## Calculated maximum atomic spin moment, surface energy and mean nearest-neighbour distance of films that contain nickel

Using Quantum ESPRESSO, the maximum atomic spin moment, surface energy and mean nearest-neighbour distance of 10 films that contain nickel were calculated with PBE. The results are set out in the table below.

\begin{tabular}{lrrrrr}
\hline
crystal & crystal structure & film & max. spin moment of an atom (μB) & surface energy (J/m²) & mean nearest-neighbour distance (Å) \\
\hline
FeCoNi(100) & I4mm & 3.7 Å & 2.87 & 2.3 & 2.352 \\
MnNi2(110) & I4/mmm & 3.7 Å & 3.71 & 1.9 & 2.401 \\
Fe5Ni(100) & Cmmm & 4.0 Å & 2.79 & 2.2 & 2.403 \\
Fe2CoNi(110) & P4/mmm & 6.2 Å & 2.96 & 2.0 & 2.412 \\
CoNiRu(11-20) & P3m1 & 5.2 Å & 1.89 & 2.4 & 2.416 \\
CoNiCu(010) & Imm2 & 7.2 Å & 1.92 & 2.1 & 2.445 \\
MnAlNi(11-20) & P6\_3/mmc & 8.3 Å & 3.30 & 1.9 & 2.446 \\
BaCoNiAs2(100) & I-4m2 & 4.0 Å & 0.92 & 0.7 & 2.459 \\
NiPd(100) & C2/m & 4.3 Å & 0.96 & 1.5 & 2.523 \\
Ni2CuIr(110) & Pmmm & 4.2 Å & 0.66 & 1.9 & 2.527 \\
\hline
\end{tabular}

The largest maximum atomic spin moment in the table belongs to MnNi2(110), at 3.71 μB, and the smallest to Ni2CuIr(110), at 0.66 μB. As a rule, though not always, the crystals whose maximum atomic spin moment is larger are those whose mean nearest-neighbour distance is smaller. Compare MnAlNi(11-20) with Fe5Ni(100). The maximum atomic spin moment of MnAlNi(11-20) is 3.30 μB, that of Fe5Ni(100) 2.79 μB, and yet the mean nearest-neighbour distance of MnAlNi(11-20) (2.446 Å) is larger than that of Fe5Ni(100) (2.403 Å). The mean maximum atomic spin moment is 2.87 μB for the 3 crystals that contain iron and 1.91 μB for the rest of the table.